For 8 crystals that contain phosphorus, the estimated Vickers hardness, Debye temperature and band gap were calculated with PBE+D4 using CP2K 2026.2 and are given below. Mean atomic masses are obtained from the chemical formula, not from the calculations.

```json
[
  {"crystal": "In3SbAsP", "structure": "Cm", "estimated Vickers hardness (GPa)": 3.7, "elastic Debye temperature (K)": 231, "mean atomic mass (u)": 95.4, "band gap (eV)": 0.000},
  {"crystal": "In3SbP2", "structure": "P3m1", "estimated Vickers hardness (GPa)": 3.7, "elastic Debye temperature (K)": 238, "mean atomic mass (u)": 88.0, "band gap (eV)": 0.000},
  {"crystal": "In3AsP2", "structure": "Imm2", "estimated Vickers hardness (GPa)": 4.4, "elastic Debye temperature (K)": 269, "mean atomic mass (u)": 80.2, "band gap (eV)": 0.181},
  {"crystal": "In2PN", "structure": "Pmc2_1", "estimated Vickers hardness (GPa)": 5.4, "elastic Debye temperature (K)": 309, "mean atomic mass (u)": 68.7, "band gap (eV)": 0.000},
  {"crystal": "Al2SbP", "structure": "P-4m2", "estimated Vickers hardness (GPa)": 5.7, "elastic Debye temperature (K)": 374, "mean atomic mass (u)": 51.7, "band gap (eV)": 0.626},
  {"crystal": "Al3AsP2", "structure": "Imm2", "estimated Vickers hardness (GPa)": 7.0, "elastic Debye temperature (K)": 482, "mean atomic mass (u)": 36.3, "band gap (eV)": 1.506},
  {"crystal": "GaBP2", "structure": "R3m", "estimated Vickers hardness (GPa)": 12.6, "elastic Debye temperature (K)": 617, "mean atomic mass (u)": 35.6, "band gap (eV)": 0.384},
  {"crystal": "AlP", "structure": "wurtzite", "estimated Vickers hardness (GPa)": 7.1, "elastic Debye temperature (K)": 542, "mean atomic mass (u)": 29.0, "band gap (eV)": 2.069}
]
```

As a tendency, the estimated Vickers hardness is higher for the crystals with a higher Debye temperature.